Calculated volume per atom and density of crystals of two elements

Calculations with r2SCAN in GPAW gave the volume per atom and density of the 13 crystals of two elements shown below. Mean atomic mass is determined by the formula and was not calculated.

| crystal | structure | mean atomic mass (u) | volume per atom (Å³) | density (g/cm³) |
|---|---|---|---|---|
| LiCl | CsCl type | 21 | 17.40 | 2.023 |
| SiC | Pmma | 20 | 10.66 | 3.124 |
| AlF3 | R-3c | 21 | 10.76 | 3.241 |
| SiO2 | I4_1/amd | 20 | 8.63 | 3.853 |
| Al3In | Cu3Au type | 49 | 18.45 | 4.405 |
| Ge2Sn | Imm2 | 88 | 26.63 | 5.486 |
| SbO2 | C2/c | 51 | 12.76 | 6.668 |
| AlAg | CsCl type | 67 | 16.40 | 6.825 |
| CuO | rock salt | 40 | 9.27 | 7.122 |
| RuAs2 | Pnnm | 84 | 16.88 | 8.229 |
| NiAg2 | Immm | 91 | 14.94 | 10.166 |
| TaNb | R-3m | 137 | 18.54 | 12.262 |
| W2Si | P-31m | 132 | 17.71 | 12.371 |

No crystal in the table exceeds the density of W2Si, which is 12.371 g/cm³. None falls below that of LiCl, which is 2.023 g/cm³. Where the mean atomic mass is higher, the density is mostly higher too.

An exception is Ge2Sn. With a higher mean atomic mass than CuO (88 u and 40 u), it has the lower density (5.486 g/cm³ and 7.122 g/cm³). Density is the mean atomic mass over the volume per atom. The atoms of Ge2Sn are heavier, but its volume per atom, 26.63 Å³, exceeds that of CuO, 9.27 Å³, by enough to make Ge2Sn the less dense crystal.